# Table of ionisation energy and band gap for sheets that contain hafnium

Calculated ionisation energy and band gap are given for 6 sheets that contain hafnium. The calculations used PBE and were run in PySCF 2.15.1.

```
crystal	ionisation energy (eV)	band gap (eV)
ZrHfSn4S12	6.750	0.964
HfS2	6.599	1.383
Hf3SeS5	6.405	1.242
HfSe2	5.702	0.696
Hf6TeSe10S	5.594	0.559
Hf3TeSe5	5.231	0.275
```

A larger band gap mostly goes with a higher ionisation energy in this set. The tendency does not hold for HfS2 compared with ZrHfSn4S12. With a larger band gap (1.383 eV, against 0.964 eV for ZrHfSn4S12), HfS2 has a lower ionisation energy, 6.599 eV against 6.750 eV. The largest band gap in the table belongs to HfS2 (1.383 eV), the smallest to Hf3TeSe5 (0.275 eV).